### Table of volume per atom and formation energy for crystals of space group Pm

The volume per atom and formation energy given here for 13 crystals of space group Pm were calculated, with WC as the method and SIESTA 5.4.2 as the code.

\begin{tabular}{lrr}
\hline
crystal & volume per atom (Å³) & formation energy (eV/atom) \\
\hline
SiGePb4C2 & 25.114 & 1.0879 \\
TaWTe3S & 23.821 & -0.3146 \\
Al4AsP3 & 21.311 & -0.5673 \\
GeSn2C & 21.043 & 0.5349 \\
Cu2AgAu2PdSn2 & 16.769 & -0.1122 \\
NiPdPt2Ge4 & 15.632 & -0.4232 \\
Hf3Ti5Si8 & 15.525 & -0.8431 \\
HfTi3Si3Ge & 15.513 & -0.7943 \\
TiPt4Si3 & 15.488 & -0.6910 \\
Pd4Si3Ge & 15.119 & -0.5570 \\
Zr3Si3N8 & 13.603 & -1.4048 \\
Hf3Si3N8 & 13.365 & -1.4731 \\
Ti3Si3N8 & 12.034 & -1.4545 \\
\hline
\end{tabular}

Of all entries, SiGePb4C2 has the highest formation energy (1.0879 eV/atom), while Hf3Si3N8 has the lowest (-1.4731 eV/atom). In most cases, the crystal with the higher formation energy also has the larger volume per atom. Compare Pd4Si3Ge and Hf3Ti5Si8: Pd4Si3Ge has a higher formation energy, -0.5570 eV/atom against -0.8431 eV/atom, and still its volume per atom of 15.119 Å³ is smaller than the 15.525 Å³ of Hf3Ti5Si8. The tendency also fails for GeSn2C and TaWTe3S. Although the formation energy of GeSn2C (0.5349 eV/atom) is higher than that of TaWTe3S (-0.3146 eV/atom), the volume per atom of GeSn2C (21.043 Å³) is smaller than that of TaWTe3S (23.821 Å³).